Calculated bulk modulus, density, Young's modulus and minimum optical phonon frequency of crystals that contain iridium

For 11 crystals that contain iridium, I calculated the bulk modulus, density, Young's modulus and minimum optical phonon frequency with MACE-MPA-0, using MACE 0.3.16. The values are collected below.

| crystal | structure | bulk modulus (GPa) | density (g/cm³) | Young's modulus (GPa) | min. optical phonon at Γ (cm⁻¹) |
|---|---|---|---|---|---|
| FePtIr6 | P4/mmm | 343.2 | 20.3 | 460 | 95.1 |
| Co2Ir2Ru | I4/mmm | 294.3 | 15.2 | 415 | 97.7 |
| TiIr2RuO8 | Pmmm | 222.9 | 8.3 | 178 | -203.6 |
| Co6Ir | C2/m | 214.8 | 11.2 | 289 | 101.9 |
| Pd3Ir | P2_1/m | 198.2 | 14.1 | 204 | 90.9 |
| NiIrSi2 | Pmc2_1 | 178.1 | 9.6 | 199 | 89.2 |
| CoIrSiGe | Pmn2_1 | 173.1 | 10.4 | 205 | 85.9 |
| Sr2TiIrO6 | P4/mmm | 171.2 | 6.8 | 195 | -82.0 |
| IrMoO5 | Amm2 | 151.2 | 6.4 | 134 | 38.2 |
| ThZnIr | P-62m | 118.1 | 13.2 | 105 | 66.5 |
| LaIrPb2O6 | R-3 | 80.0 | 9.0 | 69 | 47.9 |

At the upper end of the density values is FePtIr6 with 20.3 g/cm³. At the lower end is IrMoO5 with 6.4 g/cm³. On the whole, the density follows the minimum optical phonon frequency: where the minimum optical phonon frequency is higher, the density is usually higher too.

One departure from the trend: Co6Ir has a higher minimum optical phonon frequency than FePtIr6 (101.9 cm⁻¹ versus 95.1 cm⁻¹), while its density is lower (11.2 g/cm³ versus 20.3 g/cm³). NiIrSi2 and ThZnIr do not follow the tendency either. For NiIrSi2 the minimum optical phonon frequency is higher (89.2 cm⁻¹, as opposed to 66.5 cm⁻¹ for ThZnIr), whereas its density is lower, 9.6 g/cm³ compared with 13.2 g/cm³. Averaged over the 4 crystals that contain oxygen, the density is 7.6 g/cm³. For the rest of the table the mean is 13.4 g/cm³. Please keep in mind that imaginary phonon frequencies are listed here as negative numbers. Where such a value appears, the structure is not stable in this form. It should be kept in mind that such calculations do not show whether every one of these crystals can be made. Some are known only as hypothetical structures.